**Calculated energy above the bulk and band gap of sheets that contain antimony**

Here we consider 10 sheets that contain antimony and report their energy above the bulk and band gap, which were calculated at the rev-vdW-DF2 level with Quantum ESPRESSO 7.5.

| crystal | form | energy above the bulk (J/m²) | band gap (eV) |
|---|---|---|---|
| Ge2Sb4Te5S3 | 2 layers | 0.427 | 0.00 |
| GeSb2Te3S | 2 layers | 0.489 | 0.00 |
| Sb4Te3Se3 | single layer | 0.342 | 0.30 |
| BiSb5Te7Se2 | 2 layers | 0.299 | 0.36 |
| BiSbTe3 | 3 layers | 0.345 | 0.36 |
| Sb2S3 | 3 layers | 0.312 | 0.40 |
| BiSb5Te9 | 2 layers | 0.359 | 0.41 |
| Ge2BiSbSe5 | single layer | 0.317 | 0.67 |
| Bi2Sb2Te5S | single layer | 0.333 | 0.70 |
| LiSbO2 | 4 layers | 0.237 | 0.73 |

In most cases, a crystal with a larger band gap than another has a lower energy above the bulk. An example of an exception is provided by Bi2Sb2Te5S and BiSb5Te7Se2. The band gap is larger for Bi2Sb2Te5S (0.70 eV) than for BiSb5Te7Se2 (0.36 eV), but the energy above the bulk is higher for Bi2Sb2Te5S, at 0.333 J/m² against 0.299 J/m². If we separate the 3 crystals that contain germanium from the rest, their mean energy above the bulk is 0.411 J/m², against 0.318 J/m² for the others.